Calculated values of the density of states near the Fermi level, surface energy and work function for 18 films with (100) faces are collected in the table. The calculations used r2SCAN in the unnamed code.

| crystal | crystal structure | film | DOS within 0.2 eV of the Fermi level (states/eV per atom) | surface energy (J/m²) | work function (eV) |
|---|---|---|---|---|---|
| LuC2(100) | I4/mmm | 7.0 Å | 0.244 | 1.43 | 3.4 |
| PtRu3(100) | Imm2 | 5.4 Å | 1.411 | 3.01 | 4.8 |
| Ti2Mo2CN(100) | I-4m2 | 4.2 Å | 0.650 | 1.90 | 3.9 |
| MgPd2Pt5(100) | I4/mmm | 5.8 Å | 1.308 | 2.03 | 5.1 |
| NiGe(100) | Pnma | 10.8 Å | 0.416 | 1.97 | 4.8 |
| NiPdSiGe(100) | Pmn2_1 | 5.0 Å | 0.356 | 1.33 | 4.5 |
| BaPdSiGe2(100) | I4mm | 4.5 Å | 0.569 | 0.75 | 3.5 |
| TiSi(100) | Pnma | 16.3 Å | 0.446 | 2.48 | 2.9 |
| ThBi2(100) | P4/nmm | 4.5 Å | 0.333 | 0.68 | 4.8 |
| HfTiGa2As2(100) | C2 | 8.9 Å | 0.555 | 1.22 | 4.3 |
| YNi2Ge2(100) | I4/mmm | 8.1 Å | 0.628 | 1.63 | 4.3 |
| TlCu2Se2(100) | I4/mmm | 3.8 Å | 0.310 | 0.30 | 5.1 |
| TiNbO4(100) | Cmmm | 13.2 Å | 0.428 | 0.78 | 4.7 |
| ZrTiSi2Ge2(100) | C2 | 6.6 Å | 0.512 | 1.58 | 4.1 |
| NbW8(100) | I4/mmm | 14.3 Å | 0.685 | 4.35 | 4.4 |
| Ta8Pt(100) | I4/mmm | 4.8 Å | 1.021 | 3.27 | 3.7 |
| NiCu5(100) | C2/m | 6.1 Å | 0.464 | 1.61 | 4.9 |
| BaPt4Si4(100) | I4/m | 16.9 Å | 0.291 | 1.27 | 4.2 |

On the whole, the surface energy is higher where the density of states near the Fermi level is higher. Against this tendency, BaPdSiGe2(100) has a higher density of states near the Fermi level than NiGe(100) (0.569 states/eV per atom against 0.416 states/eV per atom) and still a lower surface energy (0.75 J/m² against 1.97 J/m²).